Listed below are 10 crystals of space group P3m1 that contain tellurium together with their density, lattice parameter a and density of states near the Fermi level, as obtained from calculations with LDA in CP2K 2026.2.

```
crystal    density (g/cm³)  a (Å)  DOS within 0.2 eV of the Fermi level (states/eV per atom)
NiTeSe               7.664  3.678                                                       0.48
HgPbTeS              7.462  4.746                                                       0.04
VMoTe2Se2            7.126  3.400                                                       0.34
SnTeSe               6.793  4.091                                                       0.48
VGe2SbTe5            6.646  4.099                                                       0.43
TiTeSe               6.127  3.569                                                       0.39
CuSbTe2              6.021  4.245                                                       0.45
Zr2Te2SeS            5.910  3.761                                                       0.22
Ga3InTe4             5.675  4.088                                                       0.02
ScGaTe3              5.494  4.070                                                       0.32
```

The density of states near the Fermi level and the lattice parameter a do not appear to be related in any systematic way for these crystals. The crystals HgPbTeS and VMoTe2Se2 mark the two ends of the range in lattice parameter a, with 4.746 Å and 3.400 Å, respectively. A comparison of group means shows that the 5 crystals that contain selenium average 3.700 Å in lattice parameter a, and the others 4.250 Å. LDA usually gives volumes slightly smaller than measured, and so densities slightly too high.